## Calculated Poisson's ratio, Young's modulus and volume per atom for crystals that contain arsenic

Below are the Poisson's ratio, Young's modulus and volume per atom of 7 crystals that contain arsenic. All values were calculated with MACE-MPA-0+D3(BJ) using MACE.

| crystal | Poisson's ratio | Young's modulus (GPa) | volume per atom (Å³) |
|---|---|---|---|
| Al4GaAs5 (I-4) | 0.320 | 93.72 | 22.80 |
| Sr2Ca2As2O (I4/mmm) | 0.252 | 82.96 | 25.47 |
| Zn4Si3GeAs8 (P-4) | 0.327 | 79.41 | 21.78 |
| In6SbAs4P (Cm) | 0.332 | 57.83 | 29.04 |
| Ga2In2Sb3As (Pmm2) | 0.317 | 54.92 | 30.12 |
| Bi4AsTe4Cl (C2/m) | 0.320 | 39.64 | 31.66 |
| Mg2AsPSe6 (R3) | 0.262 | 38.07 | 24.25 |

We see no clear relation between the Young's modulus and the Poisson's ratio in this table. At the top end of the Poisson's ratio column is In6SbAs4P (0.332), and at the bottom end is Sr2Ca2As2O (0.252).